### The density and mean nearest-neighbour distance of crystals that contain strontium

Calculated density and mean nearest-neighbour distance are given for 9 crystals that contain strontium. The calculations were done with PBEsol in GPAW 26.7.0. The mean atomic mass is not a result of the calculations. It follows from the formula.

| crystal | structure | mean atomic mass (u) | density (g/cm³) | mean nearest-neighbour distance (Å) |
|---|---|---|---|---|
| Ba3SrBiSb | Imm2 | 138.39 | 5.5 | 3.5197 |
| SrZrPd2Bi2 | R3m | 134.94 | 9.0 | 2.7592 |
| SrTaNiAs2 | I-4m2 | 95.42 | 7.9 | 2.6528 |
| Sr5AlCd4 | P4/mmm | 91.47 | 4.9 | 3.4211 |
| SrPI | I4mm | 81.83 | 4.1 | 2.7515 |
| SrGeSe3 | cubic perovskite | 79.43 | 5.2 | 2.7187 |
| SrZn13 | Fm-3c | 66.97 | 7.2 | 2.5897 |
| Sr2CuTeO6 | I4/m | 46.24 | 6.2 | 2.0710 |
| Sr2ScVO6 | I4/m | 36.71 | 5.0 | 2.0434 |

- In most cases, a higher mean atomic mass goes with a larger mean nearest-neighbour distance. Exceptions may occur.
- One exception is SrTaNiAs2 compared with SrPI: SrTaNiAs2 has the higher mean atomic mass of the two (95.42 u against 81.83 u), yet its mean nearest-neighbour distance is smaller (2.6528 Å against 2.7515 Å).
- Of all entries, the mean nearest-neighbour distance of Ba3SrBiSb is largest (3.5197 Å). That of Sr2ScVO6 is smallest (2.0434 Å).